# Results for the work function and density of states near the Fermi level of films that contain ruthenium

For 12 films that contain ruthenium, the work function and density of states near the Fermi level were computed at the PBEsol level with Quantum ESPRESSO. The values are given in the table. The calculations were carried out on structures relaxed with PBE.

| crystal | crystal structure | film | work function (eV) | DOS within 0.2 eV of the Fermi level (states/eV per atom) |
|---|---|---|---|---|
| Al10Cu3Ru2(101) | – | 10 Å, Ru at the surface | 4.67 | 0.387 |
| Ru2AsP(010) | Pmc2_1 | 19.4 Å | 4.28 | 0.543 |
| Al2CoRu(110) | Heusler | 8.3 Å | 4.85 | 0.871 |
| NbRu3(111) | Cu3Au type | 4.5 Å | 4.80 | 1.255 |
| AlRu(110) | – | 8 Å, Al at the surface | 4.78 | 0.879 |
| Al4CuRu(100) | I422 | 12.0 Å | 4.20 | 0.514 |
| NiRu(110) | P4/mmm | 16.5 Å | 5.00 | 1.523 |
| TiRu(110) | CsCl type | 13.1 Å | 4.52 | 0.640 |
| Fe2NiRu2(001) | – | 7 Å, Ru at the surface | 4.66 | 1.659 |
| Mg3Ru2(001) | P4_132 | 7.0 Å | 3.88 | 0.530 |
| LaRu2P2(101) | I4/mmm | 11.4 Å | 4.68 | 0.696 |
| Ir2Ru(0001) | CdI2 type | 13.4 Å | 5.41 | 1.090 |

A larger work function was, as a rule, accompanied by a higher density of states near the Fermi level. One deviation concerned Al2CoRu(110) and Fe2NiRu2(001). Although Al2CoRu(110) had the larger work function, with 4.85 eV against 4.66 eV, its density of states near the Fermi level (0.871 states/eV per atom) was lower than that of Fe2NiRu2(001) (1.659 states/eV per atom).

Al10Cu3Ru2(101) and Ru2AsP(010) also departed from the trend. Although the work function of Al10Cu3Ru2(101) (4.67 eV) was larger than that of Ru2AsP(010) (4.28 eV), the density of states near the Fermi level of Al10Cu3Ru2(101) was lower, at 0.387 states/eV per atom compared with 0.543 states/eV per atom. The density of states near the Fermi level ranged from 0.387 states/eV per atom for Al10Cu3Ru2(101) to 1.659 states/eV per atom for Fe2NiRu2(001).